### Computed values for films that contain iodine: electron affinity and minimum direct gap

This table lists the electron affinity and minimum direct gap of 11 films that contain iodine. All values were calculated with SCAN in VASP. A note on structures. These were relaxed with PBEsol before the calculations here.

```
crystal          crystal structure                   film  electron affinity (eV)  minimum direct gap (eV)
CsI(110)                 rock salt                 13.5 Å                    1.25                    4.104
KI(001)                  rock salt                 14.0 Å                    1.27                    4.699
Na4H2ICl(11-20)                  –  7 Å, I at the surface                    1.66                    4.006
LiIO3(10-10)                  P6_3                  4.7 Å                    1.73                    4.966
KIO3(010)                   P2_1/m                 12.7 Å                    2.65                    3.746
Mg3H2I2Cl2(100)                  –  7 Å, I at the surface                    3.03                    2.867
Mg2AsI(11-20)                 P3m1                  8.2 Å                    3.38                    1.785
Cd2P3I(001)                   C2/c                  3.7 Å                    3.47                    1.730
InI(001)                      Cmcm                 14.1 Å                    3.49                    1.855
Cs2ZrI6(111)                 Fm-3m                 13.3 Å                    3.67                    2.211
CsI3(010)                     Pnma                 17.0 Å                    3.78                    2.108
```

The minimum direct gap and the electron affinity tend to move in opposite directions in this table. A crystal with a larger minimum direct gap will most often have a smaller electron affinity. A few may break the pattern. The trend does not hold for every pair. Compare Cs2ZrI6(111) with Mg2AsI(11-20). The minimum direct gap of Cs2ZrI6(111) is 2.211 eV, that of Mg2AsI(11-20) is 1.785 eV. But the electron affinity of Cs2ZrI6(111) is larger, at 3.67 eV against 3.38 eV. A further case is CsI3(010) versus Cd2P3I(001). CsI3(010) has the larger minimum direct gap, 2.108 eV compared with 1.730 eV. Even so, its electron affinity is larger. It comes to 3.78 eV, while Cd2P3I(001) has 3.47 eV.